## Crystals of three elements, with computed minimum direct gaps

Calculations with LDA in ABINIT 10.8.3 were carried out for 8 crystals of three elements, and the resulting minimum direct gaps are tabulated below. Prior to these calculations, each crystal structure was relaxed with PBE+D3(BJ). No calculation is needed for the mean atomic mass, which is determined by the formula of each crystal.

| crystal | structure | minimum direct gap (eV) | mean atomic mass (u) |
|---|---|---|---|
| BiSbS3 | R3m | 0.288 | 85.38 |
| VSbBr8 | P2 | 0.249 | 81.19 |
| TaBiCl8 | P2 | 2.262 | 67.35 |
| SiPbN2 | R3m | 1.515 | 65.82 |
| GaInS2 | Pm | 0.824 | 62.17 |
| SiPbCl6 | C2 | 3.428 | 56.00 |
| BeBrF | Ima2 | 5.083 | 35.97 |
| AlBN2 | P-6m2 | 2.409 | 16.45 |

On the whole, a higher mean atomic mass is accompanied by a smaller minimum direct gap, though some exceptions occur. Exceptions do occur. For TaBiCl8, a mean atomic mass of 67.35 u is found together with a minimum direct gap of 2.262 eV, and for GaInS2, a mean atomic mass of 62.17 u together with a minimum direct gap of 0.824 eV. Thus TaBiCl8 has the higher mean atomic mass, but its minimum direct gap is larger. At one end of the range lies BeBrF, whose minimum direct gap of 5.083 eV is the largest in the table. At the other end lies VSbBr8, with 0.249 eV.